This report covers 8 crystals of three elements. Their Young's modulus, heat capacity at 300 K and density were obtained from PET-OMAD-S calculations carried out in UPET and are given in the following table.

| crystal | structure | Young's modulus (GPa) | isobaric heat capacity at 300 K (J/(K·mol of atoms)) | density (g/cm³) |
|---|---|---|---|---|
| ScZrRu2 | P4/mmm | 186.68 | 23.6 | 8.63 |
| HfTi3N4 | Pm-3m | 383.43 | 19.1 | 7.93 |
| ScTaO4 | P2/c | 187.93 | 18.9 | 6.95 |
| YAsO4 | I4_1/amd | 148.84 | 18.7 | 4.78 |
| LaPbS2 | P4/mmm | 53.64 | 24.8 | 6.78 |
| Hf2VB6 | R-3m | 490.57 | 16.3 | 9.57 |
| CaNi2As2 | I4/mmm | 95.65 | 24.5 | 6.35 |
| SiGeO4 | I4_1md | 393.60 | 16.0 | 5.28 |

Crystals with a higher heat capacity at 300 K tend to have a lower Young's modulus, although the relation is not strict. HfTi3N4 and YAsO4 form an exception: the higher heat capacity at 300 K belongs to HfTi3N4 (19.1 J/(K·mol of atoms), compared with 18.7 J/(K·mol of atoms)), whereas its Young's modulus (383.43 GPa) is higher than that of YAsO4 (148.84 GPa).